Calculated density of states near the Fermi level and lattice parameter b of crystals of space group Pmm2

Listed below are the density of states near the Fermi level and lattice parameter b of 6 crystals of space group Pmm2. All values are calculated, with PW91 as the method and GPAW 26.7.0 as the program.

```
crystal  DOS within 0.2 eV of the Fermi level (states/eV per atom)  b (Å)
VNi2Si                                                        0.75  3.438
TaVGe2                                                        0.56  4.054
ZrTaGe2                                                       0.49  4.349
TiTaGe2                                                       0.48  4.245
TaNbGe2                                                       0.40  4.129
Ni2SiGe                                                       0.32  3.273
```

The values of density of states near the Fermi level are bounded by those of VNi2Si and Ni2SiGe, at 0.75 states/eV per atom and 0.32 states/eV per atom respectively. The data do not show any evident connection between the lattice parameter b and the density of states near the Fermi level.